Below: formation energy and volume per atom for 6 crystals of space group Pmc2_1, as calculated with PBEsol in the unnamed code.

| crystal | formation energy (eV/atom) | volume per atom (Å³) |
|---|---|---|
| Zr2S3O | -1.9931 | 15.5 |
| Na2SrCdSb2 | -0.6194 | 28.7 |
| PdPtGe2 | -0.5148 | 16.0 |
| Al4RuOs | -0.5065 | 13.9 |
| Nb3BC | -0.4963 | 12.0 |
| CoNiSiGe | -0.4589 | 12.3 |

- In most cases, a crystal with a higher formation energy showed a smaller volume per atom.
- Against this tendency, the volume per atom of Na2SrCdSb2 (28.7 Å³) was larger than that of Zr2S3O (15.5 Å³), even though Na2SrCdSb2 had the higher formation energy (-0.6194 eV/atom against -1.9931 eV/atom).
- Of the crystals in the table, Na2SrCdSb2 had the largest volume per atom (28.7 Å³) and Nb3BC the smallest volume per atom (12.0 Å³).